For 9 crystals of space group C222, the effective electron mass and lattice parameter c were calculated with LDA in CP2K and collected in the table below.

\begin{tabular}{lrr}
\hline
crystal & electron mass (mₑ) & c (Å) \\
\hline
In6AsP5 & 0.028 & 5.87 \\
Al4Ga2As4PN & 0.089 & 5.39 \\
Y2Sc5InN8 & 0.210 & 6.47 \\
Al6AsP5 & 0.308 & 5.46 \\
Ge2SnO6 & 0.399 & 6.04 \\
ZrSi2O6 & 0.574 & 5.95 \\
Si2GeO6 & 0.779 & 5.62 \\
GeC2O6 & 0.845 & 5.09 \\
TiGe2O6 & 1.682 & 5.98 \\
\hline
\end{tabular}

The table showed no evident trend linking the lattice parameter c to the effective electron mass. The effective electron mass was largest for TiGe2O6 and smallest for In6AsP5, with values of 1.682 mₑ and 0.028 mₑ.